**A table of density of states near the Fermi level, density and mean nearest-neighbour distance for crystals of space group R3m that contain tellurium**

Below are 9 crystals of space group R3m that contain tellurium with their density of states near the Fermi level, density and mean nearest-neighbour distance, each calculated with rev-vdW-DF2 using VASP 6.6.1.

| crystal | DOS within 0.2 eV of the Fermi level (states/eV per atom) | density (g/cm³) | mean nearest-neighbour distance (Å) |
|---|---|---|---|
| GeSnPbTe4 | 0.6 | 6.917 | 2.9978 |
| Ga2Te2Se | 0.4 | 6.184 | 2.7036 |
| ZnSnTeSe | 0.1 | 5.850 | 2.7242 |
| ZnSiTe3 | 0.5 | 6.207 | 2.7481 |
| CdSnPbTe4 | 0.6 | 7.157 | 3.0632 |
| InBiSb2Te6 | 0.1 | 6.754 | 3.0494 |
| NbTe2 | 0.9 | 7.276 | 2.8033 |
| ScGeSbTe4 | 0.1 | 5.933 | 2.9107 |
| In3BiTe4Se2 | 0.2 | 6.784 | 2.9326 |

On the whole, a higher density goes with a higher density of states near the Fermi level, but not in every case. The trend does not hold for InBiSb2Te6 and Ga2Te2Se. With 6.754 g/cm³ against 6.184 g/cm³, InBiSb2Te6 has the higher density, and still its density of states near the Fermi level, at 0.1 states/eV per atom, is lower than that of Ga2Te2Se, at 0.4 states/eV per atom. The density is highest for NbTe2, with 7.276 g/cm³, and lowest for ZnSnTeSe, with 5.850 g/cm³.